Crystals of space group P3m1 that contain nitrogen compared by lattice parameter a and band gap

The values in the following table, the lattice parameter a and band gap of 10 crystals of space group P3m1 that contain nitrogen, were obtained from LDA calculations in GPAW. The column with the mean atomic mass comes from the formula of each crystal, not from the calculations.

```json
[
  {"crystal": "InBPN", "a (Å)": 3.3066, "mean atomic mass (u)": 42.65, "band gap (eV)": 0.00},
  {"crystal": "ScGa2N3", "a (Å)": 3.2523, "mean atomic mass (u)": 37.74, "band gap (eV)": 2.22},
  {"crystal": "AlBPN", "a (Å)": 3.1338, "mean atomic mass (u)": 20.69, "band gap (eV)": 1.07},
  {"crystal": "TaNbN2", "a (Å)": 3.1155, "mean atomic mass (u)": 75.47, "band gap (eV)": 0.00},
  {"crystal": "ScAl2GaN4", "a (Å)": 3.2049, "mean atomic mass (u)": 28.08, "band gap (eV)": 3.05},
  {"crystal": "ZrHfCN", "a (Å)": 3.1625, "mean atomic mass (u)": 73.93, "band gap (eV)": 0.00},
  {"crystal": "CrMoN2", "a (Å)": 2.7380, "mean atomic mass (u)": 43.99, "band gap (eV)": 0.00},
  {"crystal": "GaBPN", "a (Å)": 3.1721, "mean atomic mass (u)": 31.38, "band gap (eV)": 0.51},
  {"crystal": "TaWN2", "a (Å)": 3.0107, "mean atomic mass (u)": 98.20, "band gap (eV)": 0.00},
  {"crystal": "Y2AlInN4", "a (Å)": 3.5651, "mean atomic mass (u)": 46.96, "band gap (eV)": 1.26}
]
```

The series AlBPN 1.07 eV, GaBPN 0.51 eV, InBPN 0.00 eV changes only one element, each time for the next one down the group, and the band gap drops with every step. On the whole, the mean atomic mass is lower where the band gap is larger, although the rule is not strict. ScGa2N3 and AlBPN provide a counterexample. The band gap of ScGa2N3 is larger (2.22 eV against 1.07 eV), but the mean atomic mass of ScGa2N3 is higher (37.74 u against 20.69 u).